### Calculated outward shift of the neighbours, maximum shift of a host atom and defect formation energy for point defects in crystals that contain hafnium

This covers 12 point defects in crystals that contain hafnium. The outward shift of the neighbours, maximum shift of a host atom and defect formation energy in the table were all obtained from MACE-MPA-0 calculations in MACE.

\begin{tabular}{lrrrrr}
\hline
crystal & crystal structure & defect & mean outward shift of neighbours (Å) & max. shift of a host atom (Å) & defect formation energy (eV) \\
\hline
HfCoNiSi2 & I-4m2 & Ni-on-Co antisite, cell of 25 atoms & 0.02 & 0.0 & -0.1 \\
ZrHf3 & Pmm2 & Hf-on-Zr antisite, cell of 32 atoms & -0.01 & 0.0 & 0.0 \\
ZrHf3Nb4N8 & P-6m2 & Zr-on-Hf antisite, cell of 32 atoms & 0.03 & 0.0 & 0.2 \\
ZrHf3O8 & I-42m & Zr-on-Hf antisite (8-fold site), cell of 24 atoms & 0.02 & 0.0 & 0.6 \\
ZrHfO4 & Pmmn & Zr-on-Hf antisite, cell of 48 atoms & 0.03 & 0.0 & 0.6 \\
Hf3Al2WC2 & P3m1 & Hf vacancy (site 2 of 3), cell of 31 atoms & 0.08 & 0.1 & 4.5 \\
HfTi2Nb2N5 & C2/m & N vacancy (next to 2 Hf, 1 Nb and 3 Ti), cell of 29 atoms & 0.05 & 0.1 & 2.4 \\
ZrHf3C4 & Cmmm & Zr vacancy, cell of 31 atoms & 0.09 & 0.1 & 7.8 \\
HfV2 & cubic Laves & Hf vacancy, cell of 23 atoms & 0.07 & 0.1 & 3.5 \\
Ba2HfTiO6 & Amm2 & O vacancy (next to 1 Hf and 1 Ti), cell of 29 atoms & 0.05 & 0.1 & 5.8 \\
Zr3HfO8 & I-42m & Zr vacancy (site 2 of 2), cell of 23 atoms & 0.30 & 0.3 & 15.2 \\
HfTi3O8 & C2/m & O vacancy (site 3 of 3), cell of 35 atoms & 0.25 & 0.3 & 4.0 \\
\hline
\end{tabular}

Going up in outward shift of the neighbours, the maximum shift of a host atom mostly goes up as well: a larger outward shift of the neighbours tends to come with a larger maximum shift of a host atom. For the 5 crystals that contain oxygen, the mean outward shift of the neighbours is 0.13 Å. For all the others it is 0.05 Å.

The defects are neutral, and their energies refer to atoms exchanged with the pure elements.